Here we look at 8 films that contain phosphorus. For each one, the table gives the electron affinity, minimum direct gap and ionisation energy, calculated with PBE+D3 using GPAW. Before these calculations, the crystal structures had been relaxed with a different method, PBE.

```
crystal	crystal structure	film	electron affinity (eV)	minimum direct gap (eV)	ionisation energy (eV)
K3P(0001)	P6_3/mmc	15.2 Å	1.86	0.34	2.1
Al6As5P(010)	Cm	6.0 Å	5.04	0.43	5.4
Ge15P2N18(0001)	–	8 Å, P at the surface	4.64	0.92	5.6
Hg2PBr(11-20)	R3m	8.7 Å	4.09	1.34	5.4
GaInAsP(11-20)	P3m1	6.2 Å	4.31	1.42	5.4
Al2PN(11-20)	P3m1	7.0 Å	3.79	1.53	5.3
In3SbAsP(11-20)	P3m1	4.4 Å	3.46	1.73	5.0
Ga3As2P(100)	Imm2	4.0 Å	3.66	1.86	5.4
```

Of all the crystals in the table, Al6As5P(010) has the largest electron affinity, 5.04 eV, and K3P(0001) has the smallest, 1.86 eV. As a general tendency, the electron affinity is larger where the ionisation energy is higher. Ge15P2N18(0001) and Al6As5P(010) go against this. With 5.6 eV, Ge15P2N18(0001) has the higher ionisation energy (for Al6As5P(010) it is 5.4 eV), but the electron affinity of Ge15P2N18(0001), 4.64 eV, is smaller than that of Al6As5P(010), 5.04 eV.